Calculated with PBEsol in the unnamed plane-wave code, the transverse speed of sound and shear modulus of 12 crystals of space group P-6m2 are listed here.

| crystal | transverse speed of sound (km/s) | shear modulus (GPa) |
|---|---|---|
| TiMo3N4 | 5.23 | 229 |
| TiW2CN2 | 4.60 | 269 |
| Ti4InGeC2 | 4.29 | 111 |
| TaW2N3 | 3.47 | 193 |
| TaVCN | 3.33 | 104 |
| W2P3 | 3.14 | 98 |
| La2HS2F | 3.06 | 52 |
| TaNbRuC | 2.88 | 99 |
| In2Ni3Cu | 2.58 | 56 |
| BaSrO2 | 2.54 | 38 |
| Mg2TeSe | 2.40 | 26 |
| RbSr2AsBr2 | 1.84 | 14 |

The highest shear modulus is that of TiW2CN2, at 269 GPa, and the lowest is that of RbSr2AsBr2, at 14 GPa. Where the transverse speed of sound is higher, the shear modulus is mostly higher too. An exception is TiMo3N4. Its transverse speed of sound, 5.23 km/s, is higher than that of TiW2CN2, 4.60 km/s, but its shear modulus, 229 GPa, is lower than the 269 GPa of TiW2CN2. Averaged over the 4 crystals that contain nitrogen, the shear modulus is 199 GPa, against 62 GPa for the rest.